Listed here are 10 crystals of two elements together with their density and volume per atom. The calculations used PBE as implemented in VASP.

```
crystal	structure	density (g/cm³)	volume per atom (Å³)
CsH4	P6/mmm	4.05	11.23
TaAl2	P-1	7.25	17.93
AlC	Pmma	2.81	11.53
InPd	Pmma	10.18	18.05
TiTe	P6/mmm	5.23	27.87
Si2C3	P1	2.26	13.55
Cd3S2	Pm-3m	4.88	27.29
InTe4	R-3m	6.50	31.94
AsF	zinc blende	3.96	19.69
WC4	P-43m	8.62	8.93
```

Volume per atom ranges from 8.93 Å³ for WC4 up to 31.94 Å³ for InTe4. The volume per atom and the density of these crystals vary independently, as far as the table shows.

For any crystal, density in g/cm³ is 1.6605 times the mean atomic mass in u, divided by the volume per atom in Å³. Averaged over the 3 crystals that contain carbon, the volume per atom is 11.34 Å³. The remaining crystals average 22.00 Å³.